For 12 tellurium vacancies in crystals that contain tellurium we calculated the defect formation energy and maximum gap near the Fermi level with r2SCAN, using VASP, and the results are collected in the table below.

```
crystal      crystal structure                                                defect  defect formation energy (eV)  max. gap near the Fermi level (eV)
Bi3SbTe6                     –     Te vacancy (site 5 of 6), sheet, cell of 19 atoms                         1.551                                0.49
Cd6Te2Se3S                P3m1            Te vacancy (site 1 of 2), cell of 35 atoms                         2.367                                0.52
CdHgTeS                  P-4m2           Te vacancy (next to 4 Hg), cell of 31 atoms                         1.122                                0.77
Bi5SbTe9                     –     Te vacancy (site 5 of 9), sheet, cell of 29 atoms                         1.595                                0.81
MgHgTe2                    R3m  Te vacancy (next to 1 Hg and 3 Mg), cell of 27 atoms                         2.308                                0.92
Cs2MnTe2                  Ibam                          Te vacancy, cell of 29 atoms                         3.817                                1.40
CdTe                  wurtzite                          Te vacancy, cell of 35 atoms                         1.952                                1.44
MgCd4Te2Se3                 Cm           Te vacancy (next to 4 Cd), cell of 29 atoms                         2.668                                1.61
MgZn2Te3                    Cm            Te vacancy (site 1 of 6), cell of 35 atoms                         3.504                                1.83
MgZn4Te5                   R3m            Te vacancy (site 4 of 5), cell of 29 atoms                         3.317                                1.85
TeO2                  P4_12_12                          Te vacancy, cell of 23 atoms                         5.570                                1.86
Y2TeO2                  I4/mmm                          Te vacancy, cell of 24 atoms                         3.908                                2.05
```

The highest defect formation energy in the table belongs to the Te vacancy in TeO2, at 5.570 eV, while the Te vacancy in CdHgTeS has the lowest, at 1.122 eV. As a rule, though not in every case, the crystals with a larger maximum gap near the Fermi level are also those with a higher defect formation energy. The Te vacancy in Bi5SbTe9 and the Te vacancy in Cd6Te2Se3S run against this tendency. Although the maximum gap near the Fermi level of the Te vacancy in Bi5SbTe9 is larger, 0.81 eV as against 0.52 eV, its defect formation energy (1.595 eV) is lower than that of the Te vacancy in Cd6Te2Se3S (2.367 eV). The mean defect formation energy is 2.027 eV among the 4 crystals that contain cadmium and 3.196 eV among those that do not. All defects are taken as neutral, with energies referred to atoms exchanged with the pure elements.